# Crystals that contain gallium: bulk modulus and shear modulus

We calculated bulk modulus and shear modulus for 10 crystals that contain gallium. The runs used rev-vdW-DF2 in VASP. Results are in the table.

| crystal | bulk modulus (GPa) | shear modulus (GPa) |
|---|---|---|
| GaB5N6 (P-62m) | 128.79 | 78 |
| GaBN2 (P-6m2) | 102.46 | 31 |
| Ga5BN6 (P-62m) | 94.63 | 47 |
| AlGaSbAs (Pmm2) | 56.11 | 33 |
| GaP (P-6m2) | 41.47 | 23 |
| Ga3InS4 (Cm) | 32.36 | 19 |
| GaInS2 (C2/m) | 30.08 | 18 |
| GaSe (P6_3/mmc) | 29.24 | 18 |
| GaTe (P-6m2) | 24.62 | 15 |
| GaTe (R3m) | 24.36 | 16 |

In most cases, a higher shear modulus goes with a higher bulk modulus. Ga5BN6 and GaBN2 go against this. Ga5BN6 has the higher shear modulus (47 GPa against 31 GPa), yet its bulk modulus is lower: 94.63 GPa against 102.46 GPa. The shear modulus ranges from 15 GPa for GaTe (P-6m2) to 78 GPa for GaB5N6. Mean shear modulus: 52 GPa for the 3 crystals that contain boron, 20 GPa for the rest.